### Computed surface energy and work function of films with (100) faces

I calculated the surface energy and work function of 8 films with (100) faces with PBEsol, using GPAW, and collected the results in the following table.

```
crystal        crystal structure    film  surface energy (J/m²)  work function (eV)
AlCuAg(100)                 I4mm   7.8 Å                  1.500                 4.2
InAgSe2(100)              P4/nmm   3.9 Å                  0.168                 4.4
NbVS4(100)                  Cmmm  16.4 Å                  0.473                 5.3
TiMn2Sn(100)                Ama2   6.6 Å                  1.593                 4.3
LaCo2Ge2(100)             I4/mmm   4.0 Å                  1.561                 4.0
TiZnTe4(100)                P2/m  17.7 Å                  0.077                 5.1
Te(100)                     Cmmm   4.5 Å                  0.482                 4.4
ZrSi(100)                   Pnma  13.9 Å                  2.594                 2.7
```

I found that a higher surface energy usually went together with a smaller work function. This did not hold for NbVS4(100) and InAgSe2(100). The surface energy of NbVS4(100) was higher, 0.473 J/m² against 0.168 J/m², yet its work function was larger, 5.3 eV against 4.4 eV.